All values of formation energy and density in the table refer to 15 crystals that contain aluminium and were computed with VASP at the PBEsol level.

| crystal | structure | formation energy (eV/atom) | density (g/cm³) |
|---|---|---|---|
| Al3P2N | C222 | -0.6898 | 2.64 |
| Al8BC5 | R-3m | -0.0582 | 2.88 |
| CaLiAlF6 | P-31c | -3.6070 | 2.99 |
| YAl4BN6 | P3m1 | -1.1642 | 3.75 |
| Na2AlGaO4 | C2/m | -2.2664 | 4.32 |
| Al2In5Sb2P5 | R3m | -0.1823 | 4.62 |
| Al5In3Sb8 | P3m1 | -0.0724 | 4.83 |
| Al3CoNi | Imm2 | -0.2981 | 5.10 |
| AlGa2In2As5 | P1 | -0.2839 | 5.17 |
| Ti4AlGa3 | Pmmm | -0.4972 | 5.81 |
| Al2GaInN4 | P4/mmm | -0.5460 | 6.20 |
| Zr6AlGaCo | P-6 | -0.4022 | 6.71 |
| Al2CoAg | P4/mmm | -0.3578 | 6.73 |
| Al2RhRu | Pm | -0.8960 | 8.16 |
| Nb3AlPtW3 | R3 | -0.1666 | 13.57 |

The density is highest for Nb3AlPtW3 (13.57 g/cm³) and lowest for Al3P2N (2.64 g/cm³). Comparing the formation energy with the density, we find no clear trend in this table.